Computed mean nearest-neighbour distance and surface energy of selected films with (100) faces

For 8 films with (100) faces, the mean nearest-neighbour distance and surface energy were calculated with MACE 0.3.16 at the MACE-MPA-0+D3(BJ) level and are given in the table.

| crystal | crystal structure | film | mean nearest-neighbour distance (Å) | surface energy (J/m²) |
|---|---|---|---|---|
| BaTeS2(100) | P-42_1m | 3.6 Å | 2.64 | 0.6 |
| In3SbAsP(100) | Imm2 | 8.7 Å | 2.62 | 0.6 |
| CdSnO3(100) | C2/m | 11.6 Å | 2.09 | 0.9 |
| Ti2O3(100) | Pnma | 7.8 Å | 1.99 | 1.2 |
| TaAlO4(100) | C2/m | 11.6 Å | 1.87 | 1.6 |
| GeO2(100) | Pbcn | 4.3 Å | 1.79 | 1.6 |
| MgSiO3(100) | C2/m | 20.8 Å | 1.78 | 1.2 |
| SnSiO4(100) | P-42_1m | 6.8 Å | 1.73 | 1.3 |

A higher surface energy usually goes together with a smaller mean nearest-neighbour distance in this table. One exception is TaAlO4(100). Its surface energy is higher than that of MgSiO3(100) (1.6 J/m² against 1.2 J/m²), but its mean nearest-neighbour distance, 1.87 Å, is larger than that of MgSiO3(100), 1.78 Å.